## Computed band gap, electron affinity and ionisation energy of films that contain aluminium

This table holds 6 films that contain aluminium. Its columns give the band gap, electron affinity and ionisation energy. All values came from PBE+D3(BJ) calculations in PySCF. We did not relax the structures here. That had been done earlier with PBE.

<table>
<tr><th>crystal</th><th>crystal structure</th><th>film</th><th>band gap (eV)</th><th>electron affinity (eV)</th><th>ionisation energy (eV)</th></tr>
<tr><td>Al2GaAsP2(11-20)</td><td>P3m1</td><td>5.9 Å</td><td>0.42</td><td>5.1</td><td>5.6</td></tr>
<tr><td>Al5As4P(11-20)</td><td>R3m</td><td>8.0 Å</td><td>1.24</td><td>4.3</td><td>5.5</td></tr>
<tr><td>Al6As5P(010)</td><td>Cm</td><td>6.0 Å</td><td>0.40</td><td>4.9</td><td>5.3</td></tr>
<tr><td>AlAs(10-10)</td><td>wurtzite</td><td>10.5 Å</td><td>1.61</td><td>3.6</td><td>5.2</td></tr>
<tr><td>Al5SbAs3P(010)</td><td>Imm2</td><td>8.2 Å</td><td>0.79</td><td>4.1</td><td>4.9</td></tr>
<tr><td>Al3SbAs2(010)</td><td>Imm2</td><td>18.8 Å</td><td>0.60</td><td>4.3</td><td>4.9</td></tr>
</table>

- Of all the crystals, AlAs(10-10) reached the largest band gap: 1.61 eV. Al6As5P(010) had the smallest band gap: 0.40 eV.
- Band gap and electron affinity tended to move in opposite directions. A larger band gap usually came with a smaller electron affinity.
- The tendency failed for Al2GaAsP2(11-20) and Al6As5P(010). Al2GaAsP2(11-20) had a larger band gap (0.42 eV against 0.40 eV). But its electron affinity of 5.1 eV was larger than the 4.9 eV of Al6As5P(010).